Summary of mean nearest-neighbour distance, minimum direct gap and shear modulus for crystals that contain cadmium

This memo collects calculated mean nearest-neighbour distance, minimum direct gap and shear modulus for 12 crystals that contain cadmium. The calculations were run with HSE06 in VASP 6.6.1.

| crystal | mean nearest-neighbour distance (Å) | minimum direct gap (eV) | shear modulus (GPa) |
|---|---|---|---|
| CdSiP2 (I-42d) | 2.3309 | 2.036 | 44 |
| AlCdPS (R3m) | 2.3709 | 2.832 | 34 |
| AlCd2AgS4 (I-42m) | 2.3725 | 2.540 | 20 |
| CdGeP2 (I-42d) | 2.3920 | 1.708 | 40 |
| Ga2CdSiAs4 (I-42m) | 2.4215 | 1.181 | 42 |
| MgCdS2 (P-4m2) | 2.4770 | 3.166 | 20 |
| InCdPS (R3m) | 2.5365 | 1.604 | 27 |
| CdS (wurtzite) | 2.5496 | 2.197 | 19 |
| CdS (zinc blende) | 2.5507 | 2.132 | 18 |
| Cd2SeS (I-42d) | 2.5811 | 1.766 | 17 |
| CdSe (wurtzite) | 2.6603 | 1.566 | 16 |
| AlCd2AgTe4 (I-42m) | 2.7075 | 1.760 | 16 |

- The mean shear modulus is 36 GPa for the 4 crystals that contain phosphorus, and 21 GPa for all the others.
- The shear modulus and the mean nearest-neighbour distance mostly move in opposite directions. A crystal with a higher shear modulus usually has a smaller mean nearest-neighbour distance.
- One exception: Ga2CdSiAs4 has a higher shear modulus than AlCdPS (42 GPa against 34 GPa), while the mean nearest-neighbour distance of Ga2CdSiAs4 is larger (2.4215 Å against 2.3709 Å).